Each row of the table is one of 12 films with (100) faces. The columns give the band gap and ionisation energy from PBE calculations. VASP was used for all of them.

<table>
<tr><th>crystal</th><th>crystal structure</th><th>film</th><th>band gap (eV)</th><th>ionisation energy (eV)</th></tr>
<tr><td>MgZnF4(100)</td><td>P-42_1m</td><td>7.1 Å</td><td>4.56</td><td>8.851</td></tr>
<tr><td>SiO2(100)</td><td>Pna2_1</td><td>10.3 Å</td><td>2.23</td><td>6.960</td></tr>
<tr><td>Li3PS4(100)</td><td>I-42m</td><td>11.2 Å</td><td>2.17</td><td>5.794</td></tr>
<tr><td>GaAlN2(100)</td><td>Pca2_1</td><td>13.7 Å</td><td>2.10</td><td>5.642</td></tr>
<tr><td>Li3PSe4(100)</td><td>I-42m</td><td>14.9 Å</td><td>1.34</td><td>5.347</td></tr>
<tr><td>Zn4CdTe5(100)</td><td>I-4m2</td><td>8.9 Å</td><td>1.58</td><td>5.207</td></tr>
<tr><td>GaAlAs2(100)</td><td>C2</td><td>8.1 Å</td><td>1.12</td><td>5.170</td></tr>
<tr><td>AlGa2As3(100)</td><td>Imm2</td><td>10.2 Å</td><td>0.84</td><td>5.051</td></tr>
<tr><td>Ga2InAs3(100)</td><td>I-4m2</td><td>10.4 Å</td><td>0.66</td><td>4.821</td></tr>
<tr><td>SiGe(100)</td><td>Pmma</td><td>5.9 Å, H-capped</td><td>1.57</td><td>4.760</td></tr>
<tr><td>Al2GaIn2Sb5(100)</td><td>Imm2</td><td>9.1 Å</td><td>0.84</td><td>4.700</td></tr>
<tr><td>Ga3Sb2P(100)</td><td>I-4m2</td><td>4.2 Å</td><td>0.59</td><td>4.700</td></tr>
</table>

The band gap and the ionisation energy tend to go together. A larger band gap mostly comes with a higher ionisation energy. SiGe(100) and GaAlAs2(100) do not fit the tendency. SiGe(100) has a larger band gap (1.57 eV, against 1.12 eV for GaAlAs2(100)). Its ionisation energy is lower all the same (4.760 eV, against 5.170 eV).